**Crystals that contain copper, mean nearest-neighbour distance and maximum atomic spin moment from calculation**

This table gives mean nearest-neighbour distance and maximum atomic spin moment for 6 crystals that contain copper, all values calculated with LDA in GPAW 26.7.0.

```
crystal   structure  mean nearest-neighbour distance (Å)  max. spin moment of an atom (μB)
CrCu5          Cmmm                                 2.50                             2.740
Co2CuAg        Pmm2                                 2.47                             1.585
CoCu        WC type                                 2.43                             1.362
RbInCuN2      P-4m2                                 2.29                             0.339
Mg2CuO3       P-3m1                                 2.07                             0.608
Cu4O3      I4_1/amd                                 1.84                             0.145
```

The maximum atomic spin moment broadly follows the mean nearest-neighbour distance: crystals whose mean nearest-neighbour distance is larger mostly have a larger maximum atomic spin moment. RbInCuN2 departs from this: its mean nearest-neighbour distance is larger than that of Mg2CuO3 (2.29 Å against 2.07 Å), yet its maximum atomic spin moment is smaller (0.339 μB against 0.608 μB).